## The mean nearest-neighbour distance and density of crystals that contain silver

Calculations with PET-OMat-S in UPET gave the mean nearest-neighbour distance and density of 8 crystals that contain silver. These values are collected in the table. The column of mean atomic mass is not output of the calculations. It is taken from the formula.

| crystal | structure | mean atomic mass (u) | mean nearest-neighbour distance (Å) | density (g/cm³) |
|---|---|---|---|---|
| Ba2LaAg3O7 | Pmmm | 65 | 2.2370 | 6.59 |
| NiCu2Ag3Sn2 | Pmm2 | 93 | 2.7325 | 9.27 |
| Al3FeNi3Ag | P4mm | 53 | 2.4896 | 7.00 |
| Al5Cu4Ag3 | Cmm2 | 59 | 2.5587 | 6.38 |
| AgGe2BiP4 | I-4 | 73 | 2.4387 | 5.08 |
| AgPb | P4/nmm | 158 | 3.0109 | 10.64 |
| AgIr | WC type | 150 | 2.7508 | 15.64 |
| V3Ag2TeS6 | P-62m | 57 | 2.4095 | 5.30 |

In most pairs of crystals, the one with the larger mean nearest-neighbour distance also has the higher density. AgGe2BiP4 and Ba2LaAg3O7 break the tendency. With 2.4387 Å, the mean nearest-neighbour distance of AgGe2BiP4 is larger than the 2.2370 Å of Ba2LaAg3O7. Its density, 5.08 g/cm³, is lower than the 6.59 g/cm³ of Ba2LaAg3O7.